Listed in this table are 10 silicon-doped crystals, together with their change in volume per atom and substitution energy. All values were calculated with HSE06 using the unnamed plane-wave code.

```
crystal  crystal structure                      defect  change in volume (%)  substitution energy (eV)
ZnS                    R3m  Si-doped, cell of 30 atoms                  0.68                     3.377
ZnSe              wurtzite  Si-doped, cell of 36 atoms                  1.47                     3.204
AlNi             CsCl type  Si-doped, cell of 32 atoms                  1.23                     2.191
AlAs             NiAs type  Si-doped, cell of 36 atoms                 -0.23                     1.155
AlPt3               I4/mcm  Si-doped, cell of 32 atoms                  0.00                     0.889
PbTiO3                P4mm  Si-doped, cell of 40 atoms                  0.99                     0.282
InP              rock salt  Si-doped, cell of 32 atoms                 -1.56                     0.261
BaIrGe              P4/nmm  Si-doped, cell of 48 atoms                 -0.21                    -0.500
NiPdGe              P4/nmm  Si-doped, cell of 24 atoms                 -0.87                    -0.569
Cu2GeS3               Imm2  Si-doped, cell of 30 atoms                 -0.88                    -0.828
```

The substitution energy ranges from -0.828 eV for Si-doped Cu2GeS3 to 3.377 eV for Si-doped ZnS. A tendency is apparent: the change in volume per atom is mostly larger in those crystals where the substitution energy is higher. An exception is found in Si-doped ZnS and Si-doped AlNi. The substitution energy of Si-doped ZnS is higher (3.377 eV against 2.191 eV), but its change in volume per atom, at 0.68 %, is smaller than that of Si-doped AlNi, at 1.23 %. A mean substitution energy of -0.632 eV is found for the 3 crystals that contain germanium, and one of 1.623 eV for all other crystals in the table. All defects considered are neutral. Their energies are given for atoms exchanged with the pure elements.